This table gives calculated values of maximum zone-centre phonon frequency without LO shift and band gap for 15 crystals that contain arsenic. The calculations were done with revPBE in SIESTA.

```
crystal     structure  max. phonon at Γ, no LO shift (cm⁻¹)  band gap (eV)
MnAs2O6         P-31m                                   655          0.500
MgSnAs2          P3m1                                   313          0.000
HgAs2O6         P-31m                                   667          0.756
LiCrAsBr         P3m1                                   305          0.469
GaInSbAs          R3m                                   209          0.000
CsCd4As3       P4/mmm                                   178          0.314
Al3Sb2As         Imm2                                   331          1.101
ZnSnAs2         I-42d                                   216          0.000
LiCrAsI          P3m1                                   319          0.000
LaAs        rock salt                                   125          0.000
InAs      zinc blende                                   203          0.000
AlAs         wurtzite                                   348          1.781
CsHg4As3       P4/mmm                                   137          0.000
Al3SbAs2         Imm2                                   341          1.242
Al3As2P          P3m1                                   420          1.526
```

The 4 crystals that contain aluminium have a mean band gap of 1.413 eV, while the rest have a mean of 0.185 eV. As a rule, crystals with a higher maximum zone-centre phonon frequency without LO shift also have a larger band gap, though there are exceptions. Compared with CsCd4As3, MgSnAs2 has the higher maximum zone-centre phonon frequency without LO shift (313 cm⁻¹ against 178 cm⁻¹), yet its band gap of 0.000 eV is smaller than the 0.314 eV of CsCd4As3.